**Point defects in crystals that contain silicon: change in volume per atom and density of states near the Fermi level**

All values in the table were calculated with PBEsol using CP2K 2026.2. They cover the change in volume per atom and density of states near the Fermi level of 9 point defects in crystals that contain silicon.

| crystal | crystal structure | defect | change in volume (%) | DOS within 0.4 eV of the Fermi level (states/eV per atom) |
|---|---|---|---|---|
| SrAg2Si2 | I4/mmm | 25% Cu | -3.3 | 0.312 |
| Si3Pb | R3m | Al-doped, cell of 28 atoms | 0.2 | 0.177 |
| Mo3Si | Pm-3n | 16.7% W | 0.2 | 0.463 |
| HfNi2Si2 | I4/mmm | 10% Cu | 0.5 | 0.498 |
| Ti5Si3 | P6_3/mcm | Ga-doped, cell of 32 atoms | 0.5 | 0.683 |
| Co2NiPtSi4 | Pm | 12.5% Al | 1.0 | 0.349 |
| Pd2Si | P-62m | 16.7% Ga | 1.1 | 0.296 |
| SiGe2Sn | P3m1 | Sb-doped, cell of 36 atoms | 1.4 | 0.180 |
| NiPt3Si4 | Pm | 12.5% As | 2.1 | 0.312 |

Of all entries, the change in volume per atom is largest for NiPt3Si4 with 12.5% As, at 2.1 %, and smallest for SrAg2Si2 with 25% Cu, at -3.3 %. The density of states near the Fermi level does not follow the change in volume per atom in any clear way.